### Films that contain tin and their computed surface energy and mean nearest-neighbour distance

Here is what I got for 15 films that contain tin. The table lists their surface energy and mean nearest-neighbour distance, all calculated with PET-OMat-S in UPET 0.3.1.

| crystal | crystal structure | film | surface energy (J/m²) | mean nearest-neighbour distance (Å) |
|---|---|---|---|---|
| Sr2ZrSnO6(100) | P4/mbm | 11.6 Å | 0.988 | 2.138 |
| BaSnS2(010) | P2_1/c | 6.0 Å | 0.154 | 2.711 |
| MnNi2Sn(110) | Heusler | 8.4 Å | 1.275 | 2.537 |
| ZnSnN2(11-20) | R3m | 5.1 Å | 1.275 | 1.984 |
| Sn2TeSe(11-20) | R-3m | 8.7 Å | 0.168 | 2.859 |
| Ge2SnTe2Se(11-20) | P3m1 | 4.2 Å | 0.168 | 2.738 |
| CdRh2Sn(110) | Heusler | 4.5 Å | 0.985 | 2.747 |
| Ni2AuSn(001) | Cmcm | 8.6 Å | 1.029 | 2.622 |
| CoRu2Sn(110) | Heusler | 4.3 Å | 1.411 | 2.528 |
| GeSnN2(010) | Ima2 | 3.8 Å | 0.947 | 1.886 |
| CuSn4(110) | Ccce | 8.5 Å | 0.411 | 2.700 |
| SnSe(110) | rock salt | 14.7 Å | 0.304 | 2.913 |
| PdSn4(110) | Ccce | 8.4 Å | 0.455 | 2.726 |
| CrSn2(0001) | P6_222 | 5.0 Å | 0.371 | 2.847 |
| SnPb2Te2Se(10-10) | P-3m1 | 11.8 Å | 0.313 | 3.017 |

I get the largest mean nearest-neighbour distance for SnPb2Te2Se(10-10), 3.017 Å, and the smallest mean nearest-neighbour distance for GeSnN2(010), 1.886 Å. As a rough trend, the entries with a larger mean nearest-neighbour distance have a lower surface energy.

One case that doesn't fit is MnNi2Sn(110) compared with GeSnN2(010). The mean nearest-neighbour distance of MnNi2Sn(110) is 2.537 Å and that of GeSnN2(010) is 1.886 Å, but the surface energy of MnNi2Sn(110) (1.275 J/m²) is higher than the 0.947 J/m² of GeSnN2(010). CrSn2(0001) and BaSnS2(010) break the trend as well. CrSn2(0001) has the larger mean nearest-neighbour distance of the two (2.847 Å vs. 2.711 Å), but its surface energy of 0.371 J/m² is higher than the 0.154 J/m² I get for BaSnS2(010).